Density of states near the Fermi level and formation energy of crystals of two elements

This page lists the density of states near the Fermi level and formation energy of 14 crystals of two elements. I calculated all values with PBEsol in GPAW.

| crystal | structure | DOS within 0.2 eV of the Fermi level (states/eV per atom) | formation energy (eV/atom) |
|---|---|---|---|
| Fe2As | P4/nmm | 0.990 | −0.107 |
| TaAl2 | Cmmm | 0.460 | −0.220 |
| ReMo4 | C2/m | 0.828 | 0.033 |
| RuRe3 | P2_1/m | 0.887 | 0.060 |
| Al5Pt | P4/mmm | 0.377 | −0.310 |
| Cu3Bi | Fm-3m | 0.340 | 0.299 |
| In3Cu | Cu3Au type | 0.448 | 0.167 |
| HfCr | WC type | 0.951 | 0.529 |
| Ge3Sn | R3m | 0.066 | 0.043 |
| LiAl3 | Cu3Au type | 0.315 | −0.092 |
| WSi2 | Fddd | 0.275 | −0.320 |
| MoP | rock salt | 1.204 | −0.069 |
| Na3Bi2 | C2/c | 0.293 | −0.312 |
| Ti5Ru3 | P4/mmm | 0.701 | −0.579 |

In this set, formation energy and density of states near the Fermi level do not seem to be related in any clear way. Formation energy ranges from −0.579 eV/atom for Ti5Ru3 up to 0.529 eV/atom for HfCr.